Calculations with PBE+D3(BJ) in VASP 6.6.1 provided the density of states near the Fermi level and distance to the site's neighbours of 12 point defects in crystals that contain sulfur, which are presented in the following table.

```
crystal      crystal structure                      defect  DOS within 0.4 eV of the Fermi level (states/eV per atom)  mean distance to neighbours (Å)
TiMoTe2S2                P-6m2                    11.1% Nb                                                       0.65                           2.7502
Ta2Se3S                   P3m1  Br-doped, cell of 24 atoms                                                       0.54                           2.6968
HfReSe2S2                P-6m2  As-doped, cell of 24 atoms                                                       0.41                           2.6085
Pt4Te3Se3S2               P3m1                      25% Cl                                                       0.37                           2.6742
NbMoS4                   P-6m2   V-doped, cell of 24 atoms                                                       0.35                           2.3733
TiSnSe2S2                 P2/m  Nb-doped, cell of 24 atoms                                                       0.32                           2.5038
ZrGeSeS3                  P3m1                     16.7% P                                                       0.28                           2.6186
TaMoS4                   P-6m2                      25% As                                                       0.27                           2.7827
Pt2TeSe2S                   Pm                      25% Bi                                                       0.26                           2.7495
Pt2TeSeS2                   Pm  As-doped, cell of 24 atoms                                                       0.25                           2.5463
VW3Se4S4                 P-6m2                     8.33% I                                                       0.25                           2.7480
Pt3Se4S2                 P-3m1  Sn-doped, cell of 36 atoms                                                       0.21                           2.6688
```

Of all entries, TiMoTe2S2 with 11.1% Nb has the highest density of states near the Fermi level and Sn-doped Pt3Se4S2 the lowest density of states near the Fermi level, at 0.65 states/eV per atom and 0.21 states/eV per atom respectively. Taken across the table, distance to the site's neighbours and density of states near the Fermi level vary without any evident pattern between them. A comparison of TiMoTe2S2 with 11.1% Nb and Pt2TeSe2S with 25% Bi shows that a nearly equal distance to the site's neighbours (2.7502 Å, 2.7495 Å) can go with a clearly different density of states near the Fermi level (0.65 states/eV per atom, 0.26 states/eV per atom).